# Table of density and formation energy for crystals of space group R-3m that contain selenium

Calculated density and formation energy are given below for 11 crystals of space group R-3m that contain selenium. All values were obtained with PBEsol using SIESTA.

| crystal | density (g/cm³) | formation energy (eV/atom) |
|---|---|---|
| Mo4Se3 | 8.564 | 0.1012 |
| Mg2TeSe | 4.532 | -1.0554 |
| CoPdSe2 | 7.627 | -0.0597 |
| Ca2TeSe | 4.229 | -1.9049 |
| Bi2Se3 | 7.969 | -0.0068 |
| Sn5Se3S2 | 5.747 | -0.5164 |
| Pb7Se5S2 | 8.037 | -0.6192 |
| Ge7Se5S2 | 5.317 | -0.2855 |
| In4Se3 | 6.327 | -0.4319 |
| Sc2GeSe | 4.953 | -1.3471 |
| Sr2TeSe | 4.840 | -2.0046 |

The density ranges from 4.229 g/cm³ for Ca2TeSe to 8.564 g/cm³ for Mo4Se3. On the whole, the density tends to be higher where the formation energy is higher. Compare Ge7Se5S2 and Pb7Se5S2: the formation energy is higher for Ge7Se5S2 (-0.2855 eV/atom as opposed to -0.6192 eV/atom), yet the density of Ge7Se5S2 is lower, at 5.317 g/cm³ against 8.037 g/cm³. Among the 3 crystals that contain tellurium, the density averages 4.534 g/cm³. Among the remaining crystals it averages 6.818 g/cm³.